For 10 crystals of space group P2 that contain oxygen, the mean nearest-neighbour distance and lattice parameter c were calculated with PBE using SIESTA 5.4.2. The results are tabulated below. The calculations gave no information on whether each crystal can actually be made. Some of them exist only on paper.

| crystal | mean nearest-neighbour distance (Å) | c (Å) |
|---|---|---|
| SiGe2SnO8 | 1.874 | 4.931 |
| AlAgMo2O8 | 1.881 | 5.023 |
| AlAuMo2O8 | 1.892 | 5.066 |
| MgCuW2O8 | 1.895 | 4.971 |
| CaZnW2O8 | 1.907 | 5.059 |
| CdCuW2O8 | 1.908 | 5.039 |
| MgCdW2O8 | 1.912 | 5.074 |
| SiGeSnPbO8 | 1.919 | 5.126 |
| Sc2TaNbO8 | 1.962 | 5.138 |
| ZrHf2MoO8 | 2.054 | 5.961 |

Where the lattice parameter c was larger, the mean nearest-neighbour distance was usually larger too. An exception appeared between AlAuMo2O8 and CdCuW2O8. The lattice parameter c was 5.066 Å for AlAuMo2O8 and 5.039 Å for CdCuW2O8, but the mean nearest-neighbour distance was 1.892 Å and 1.908 Å, so the mean nearest-neighbour distance of AlAuMo2O8 was smaller. For the 3 entries that contain molybdenum, the mean lattice parameter c came to 5.350 Å. For the others it came to 5.048 Å. The largest lattice parameter c in the table belonged to ZrHf2MoO8 (5.961 Å), the smallest to SiGe2SnO8 (4.931 Å).